For 10 crystals of space group Pmm2, net spin moments per atom were calculated with FLEUR at the PBE level, and the results are collected below. As input, the calculations used structures previously relaxed with PBEsol. As for the mean atomic mass, it is given by the formula rather than computed.

| crystal | net moment per atom (μB) | mean atomic mass (u) |
|---|---|---|
| FeCo2Ni | 1.552 | 58.10 |
| Mn2FeCu4Pt | 1.285 | 76.87 |
| Co3Ir | 1.182 | 92.25 |
| Fe2Ni2PdPt3 | 1.148 | 115.09 |
| FeNiPt2 | 1.070 | 126.17 |
| FeCo2Ni4Au | 1.032 | 75.68 |
| MnFeNi5Ru | 0.933 | 63.16 |
| CoNi2Cu2Rh | 0.591 | 67.72 |
| Co2AgSn | 0.564 | 86.11 |
| Co3Au3Sn2 | 0.519 | 125.64 |

For net spin moment per atom, the range runs from 0.519 μB for Co3Au3Sn2 up to 1.552 μB for FeCo2Ni. No clear connection between mean atomic mass and net spin moment per atom appears in these results. Taking the 6 crystals that contain iron separately, their mean net spin moment per atom is 1.170 μB, and that of the others 0.714 μB.